Using LAMMPS 22 Jul 2025, we computed the outward shift of the neighbours and maximum shift of a host atom of 9 point defects in crystals that contain tungsten at the EAM level. The results are listed in the table.

| crystal | crystal structure | defect | mean outward shift of neighbours (Å) | max. shift of a host atom (Å) |
|---|---|---|---|---|
| TaW6Mo | R-3m | Mo-on-W antisite (next to 3 Mo, 1 Ta and 4 W), cell of 32 atoms | −0.003 | 0.006 |
| Ta7W | Im-3m | Ta-on-W antisite, cell of 32 atoms | −0.007 | 0.043 |
| TaWMo2 | Heusler | Mo-on-Ta antisite, cell of 32 atoms | 0.000 | 0.020 |
| Ta2W | P4/mmm | W-on-Ta antisite (next to 8 Ta), cell of 24 atoms | 0.000 | 0.036 |
| WMo3 | P4/mmm | W-on-Mo antisite (next to 8 Mo), cell of 32 atoms | 0.005 | 0.006 |
| TiW7 | P2/m | Ti-on-W antisite (site 2 of 4), cell of 32 atoms | 0.002 | 0.037 |
| W2Mo | P-3m1 | W vacancy, cell of 26 atoms | −0.054 | 0.070 |
| W7Mo | C2/m | Mo vacancy, cell of 31 atoms | −0.056 | 0.076 |
| TaW | CsCl type | Ta vacancy, cell of 31 atoms | −0.042 | 0.042 |

The outward shift of the neighbours and the maximum shift of a host atom are inversely correlated: where the outward shift of the neighbours is larger, the maximum shift of a host atom is usually smaller. For the Ti-on-W antisite in TiW7 and the Mo-on-W antisite in TaW6Mo the trend is reversed: the Ti-on-W antisite in TiW7 has the larger outward shift of the neighbours of the two (0.002 Å against −0.003 Å), while its maximum shift of a host atom is larger (0.037 Å against 0.006 Å).